On the longitudinal speed of sound, formation energy, Young's modulus and transverse speed of sound of crystals of space group P-1

In the table that follows, 13 crystals of space group P-1 are listed together with their longitudinal speed of sound, formation energy, Young's modulus and transverse speed of sound. These values were not measured but calculated, with SevenNet-0 in SevenNet.

| crystal | longitudinal speed of sound (km/s) | formation energy (eV/atom) | Young's modulus (GPa) | transverse speed of sound (km/s) |
|---|---|---|---|---|
| Sc8AlGaN10 | 8.842 | -1.6805 | 278.3 | 4.9 |
| Si2GeSnO8 | 8.526 | -2.0756 | 327.5 | 4.9 |
| HfSi2GeO8 | 8.018 | -2.5226 | 330.6 | 4.5 |
| SiGe2SnO8 | 7.967 | -1.8528 | 299.1 | 4.5 |
| VCrB2 | 8.442 | -0.7500 | 270.0 | 4.1 |
| ZrHfSn2O8 | 6.498 | -2.5486 | 214.3 | 3.5 |
| Sr4HfNb3O12 | 6.220 | -2.9331 | 154.9 | 3.1 |
| KLi4TaO5 | 5.222 | -2.3127 | 100.5 | 3.0 |
| HfTiTaNbO8 | 6.253 | -2.9262 | 176.1 | 3.0 |
| SrGe2O5 | 5.696 | -2.0883 | 115.7 | 2.9 |
| Sr5P3O12 | 4.641 | -2.3295 | 67.8 | 2.4 |
| MgAs2H4O8 | 3.902 | -1.3754 | 33.0 | 2.2 |
| Nb4S5O5 | 4.025 | -1.4884 | 31.1 | 1.9 |

The values of the longitudinal speed of sound spanned the range between MgAs2H4O8, with 3.902 km/s, and Sc8AlGaN10, with 8.842 km/s. In most cases, a crystal with a higher longitudinal speed of sound than another also had a higher transverse speed of sound. This did not hold for VCrB2 and SiGe2SnO8. The longitudinal speed of sound of VCrB2 was higher (8.442 km/s against 7.967 km/s), while its transverse speed of sound was lower (4.1 km/s against 4.5 km/s). The 3 crystals that contain silicon had a mean longitudinal speed of sound of 8.170 km/s, the others one of 5.974 km/s.

These calculations said nothing about whether all the crystals could actually be made, and several existed only on paper.